The table lists the work function, mean nearest-neighbour distance and density of states near the Fermi level of 18 films that contain tin, all calculated with PBE in VASP.

| crystal | crystal structure | film | work function (eV) | mean nearest-neighbour distance (Å) | DOS within 0.2 eV of the Fermi level (states/eV per atom) |
|---|---|---|---|---|---|
| AuSn2(100) | Pbca | 7.1 Å | 4.03 | 2.76 | 0.472 |
| LaPdRuSn2(100) | I-4m2 | 4.5 Å | 4.05 | 2.59 | 0.582 |
| GeSn2Pb(11-20) | P3m1 | 9.2 Å | 3.87 | 2.76 | 0.376 |
| Al3Ni5Sn2(110) | – | 10 Å, Sn at the surface | 4.17 | 2.48 | 0.453 |
| Ti2SnC(11-20) | P6_3/mmc | 6.3 Å | 3.60 | 2.26 | 0.877 |
| NiPtSn2(010) | Pnnm | 10.6 Å | 4.31 | 2.64 | 0.523 |
| InAuSn(11-20) | P3m1 | 3.7 Å | 4.22 | 2.75 | 0.643 |
| ZnPtSn2(10-10) | P-3m1 | 3.8 Å | 4.24 | 2.66 | 0.654 |
| Ni3Sn4(110) | C2/m | 3.9 Å | 4.34 | 2.54 | 0.779 |
| Fe3Sn2Sb4(010) | – | 10 Å, Sn at the surface | 4.12 | 2.55 | 0.918 |
| Ti3Sn(0001) | P6_3/mmc | 4.8 Å | 4.23 | 2.76 | 2.054 |
| AuSn2Pb2(100) | Aea2 | 10.4 Å | 4.02 | 2.87 | 0.489 |
| Sn4P3(10-11) | R-3m | 10.4 Å | 4.51 | 2.66 | 0.375 |
| SnSb(100) | P4/mmm | 12.4 Å | 4.14 | 3.00 | 0.659 |
| CoSn2(101) | I4/mcm | 6.2 Å | 4.23 | 2.61 | 0.808 |
| Cu3AuSn4(10-10) | P-3m1 | 11.0 Å | 4.31 | 2.63 | 0.470 |
| SnPb2Sb3(100) | – | 9 Å, Pb at the surface | 4.07 | 3.06 | 0.396 |
| Ni2CuSn(100) | Ama2 | 8.6 Å | 4.64 | 2.56 | 0.708 |

Ni2CuSn(100) has the largest work function in the table, 4.64 eV, and Ti2SnC(11-20) has the smallest, at 3.60 eV. The mean nearest-neighbour distance does not follow the work function in any clear way within this set. Al3Ni5Sn2(110) and SnSb(100) have nearly the same work function, 4.17 eV and 4.14 eV, but clearly different mean nearest-neighbour distances: 2.48 Å and 3.00 Å. For the work function, the mean is 4.37 eV over the 4 crystals that contain nickel and 4.12 eV over all others.